I calculated the elastic constant C12, Poisson's ratio and minimum direct gap of 11 crystals of space group P3m1 that contain sulfur with PBEsol, using the unnamed code, and the values are collected below.

<table>
<tr><th>crystal</th><th>C12 (GPa)</th><th>Poisson's ratio</th><th>minimum direct gap (eV)</th></tr>
<tr><td>Zn6Te3Se2S</td><td>41.86</td><td>0.31</td><td>0.4</td></tr>
<tr><td>MgCdSeS</td><td>45.43</td><td>0.36</td><td>1.6</td></tr>
<tr><td>Zn3Hg3Se2S4</td><td>49.37</td><td>0.35</td><td>0.2</td></tr>
<tr><td>Cd2HgS3</td><td>49.75</td><td>0.37</td><td>0.3</td></tr>
<tr><td>Zn6Se5S</td><td>50.64</td><td>0.31</td><td>1.3</td></tr>
<tr><td>Zn3CdSe2S2</td><td>50.77</td><td>0.33</td><td>1.2</td></tr>
<tr><td>MgHgS2</td><td>51.43</td><td>0.37</td><td>0.7</td></tr>
<tr><td>MgZn2CdS4</td><td>52.10</td><td>0.34</td><td>1.6</td></tr>
<tr><td>Zn5HgSe2S4</td><td>53.01</td><td>0.32</td><td>0.8</td></tr>
<tr><td>Zn5CdSe2S4</td><td>53.36</td><td>0.32</td><td>1.3</td></tr>
<tr><td>ScAgS2</td><td>53.81</td><td>0.38</td><td>1.9</td></tr>
</table>

The 7 crystals that contain zinc have a mean Poisson's ratio of 0.33, the others one of 0.37. In this table I see no clear relation between the elastic constant C12 and the Poisson's ratio.